Table of Debye temperature and product of resistivity and mean free path for crystals of two elements

The table lists Debye temperature and product of resistivity and mean free path for 19 crystals of two elements, calculated with PBEsol in VASP 6.6.1.

```
crystal             elastic Debye temperature (K)  resistivity × mean free path (×10⁻¹⁶ Ω m²)
RhRu (P4/mmm)                              554.27                                       3.717
NbPd2 (Immm)                               379.68                                       8.152
SnAs (rock salt)                           265.62                                       9.252
TiPd3 (Cu3Au type)                         420.70                                      31.718
Ir3Si (Cu3Au type)                         397.86                                       8.449
Ru3Mo (Cu3Au type)                         534.16                                       5.226
Ni3Si (Cu3Au type)                         578.41                                      24.659
MnPt3 (Cu3Au type)                         326.48                                       7.504
In3Pd2 (P-3m1)                             272.12                                      14.570
NbMo2 (CdI2 type)                          430.44                                       6.819
TiRu (CsCl type)                           499.19                                      14.454
TaPd2 (Immm)                               332.27                                       9.171
ScAs (rock salt)                           414.64                                      37.093
HgPd (P4/mmm)                              208.24                                      12.294
LaMg (CsCl type)                           233.72                                      14.348
Si5C (P3m1)                                613.98                                      53.879
TiMo (CsCl type)                           182.38                                       3.641
TaCo3 (Cu3Au type)                         499.36                                       9.336
NiRu2 (P-3m1)                              506.59                                       4.338
```

The largest product of resistivity and mean free path belongs to Si5C (53.879 ×10⁻¹⁶ Ω m²), the smallest product of resistivity and mean free path to TiMo (3.641 ×10⁻¹⁶ Ω m²). No clear relation between product of resistivity and mean free path and Debye temperature shows in this table.

For the 3 crystals that contain silicon, mean product of resistivity and mean free path is 28.996 ×10⁻¹⁶ Ω m². For all others it is 11.977 ×10⁻¹⁶ Ω m². For SnAs and TaCo3, product of resistivity and mean free path nearly matches (9.252 ×10⁻¹⁶ Ω m² vs 9.336 ×10⁻¹⁶ Ω m²), but Debye temperature does not (265.62 K vs 499.36 K).